Listed below are defect formation energy and density of states near the Fermi level of 8 point defects in crystals that contain nitrogen. All values were calculated with PBEsol using GPAW.

| crystal | crystal structure | defect | defect formation energy (eV) | DOS within 0.4 eV of the Fermi level (states/eV per atom) |
|---|---|---|---|---|
| WMoN2 | P6_3/mmc | Mo-on-W antisite, cell of 32 atoms | -0.54 | 0.41 |
| ZrTi2N3 | I4/mmm | Ti-on-Zr antisite, cell of 30 atoms | -0.05 | 0.41 |
| In3SbPN | P3m1 | P-on-Sb antisite, cell of 24 atoms | -0.58 | 0.19 |
| Zr5CN4 | R-3m | Zr vacancy (site 3 of 3), cell of 29 atoms | 5.96 | 0.25 |
| Zr4Al2CN | P-3m1 | Al interstitial, cell of 33 atoms | -0.29 | 0.37 |
| Al2CuSiN4 | P-6m2 | Al-on-Cu antisite, cell of 32 atoms | -4.00 | 0.11 |
| TaNb3N4 | P-6m2 | N vacancy (next to 4 Nb and 2 Ta), cell of 23 atoms | 4.81 | 0.26 |
| Zr3Hf2N5 | C2/m | N vacancy (site 3 of 3), cell of 29 atoms | 3.47 | 0.34 |

Across these crystals, density of states near the Fermi level and defect formation energy appear unrelated. The 4 crystals that contain zirconium have a mean density of states near the Fermi level of 0.34 states/eV per atom, the others one of 0.24 states/eV per atom. The defects carry no charge, and their energies assume exchange of atoms with the pure elements.